Computed values for crystals with the half-Heusler structure that contain phosphorus: density, band gap and lattice parameter a

The table lists the density, band gap and lattice parameter a of 6 crystals with the half-Heusler structure that contain phosphorus. The values were calculated with PBE in GPAW. The mean atomic mass is not a calculated result. It follows from the chemical formula.

| crystal | density (g/cm³) | band gap (eV) | mean atomic mass (u) | a (Å) |
|---|---|---|---|---|
| LiZnP | 3.601 | 1.3 | 34.4 | 5.75 |
| TiFeP | 5.384 | 0.0 | 44.9 | 5.50 |
| VNiP | 5.747 | 0.0 | 46.9 | 5.46 |
| ZrCoP | 6.499 | 1.3 | 60.4 | 5.70 |
| LiHgP | 6.739 | 0.0 | 79.5 | 6.17 |
| InIrP | 9.869 | 0.0 | 112.7 | 6.10 |

In this table, ranking by density gives exactly the order found by ranking by mean atomic mass.